### Computed maximum zone-centre phonon frequency without LO shift, minimum optical phonon frequency and formation energy for crystals of space group Pmm2

This table holds maximum zone-centre phonon frequency without LO shift, minimum optical phonon frequency and formation energy for 12 crystals of space group Pmm2, all calculated in MACE 0.3.16 at the MACE-MPA-0 level.

```
crystal      max. phonon at Γ, no LO shift (cm⁻¹)  min. optical phonon at Γ (cm⁻¹)  formation energy (eV/atom)
ZrCrCu6                                    224.60                            100.2                       0.053
MnFe2Ni5Pd4                                243.24                             85.8                      -0.097
CsGaSeO                                    383.72                             31.1                      -1.151
TiTa2NbSi8                                 412.01                             58.0                      -0.432
AlBSbAs                                    413.76                             85.2                       0.101
Ca2ZnCdO4                                  478.03                           -134.4                      -2.167
ZrHf2NbN4                                  488.76                             58.8                      -1.609
HfSiSnC                                    567.89                             50.9                       0.294
Sc6AlBiN8                                  627.71                           -224.4                      -1.404
Zr2HfSnO8                                  647.20                            -87.4                      -3.072
LiHf2InO6                                  739.73                           -131.3                      -2.766
Sr2ScNbO6                                  760.65                           -115.2                      -3.185
```

A higher maximum zone-centre phonon frequency without LO shift generally goes with a lower formation energy, though not in every case. Compare HfSiSnC and CsGaSeO: maximum zone-centre phonon frequency without LO shift is 567.89 cm⁻¹ and 383.72 cm⁻¹, formation energy is 0.294 eV/atom and -1.151 eV/atom. So HfSiSnC has the higher maximum zone-centre phonon frequency without LO shift but the higher formation energy. A minus sign in the phonon frequency column denotes an imaginary frequency, which indicates that the structure is not stable in its current form.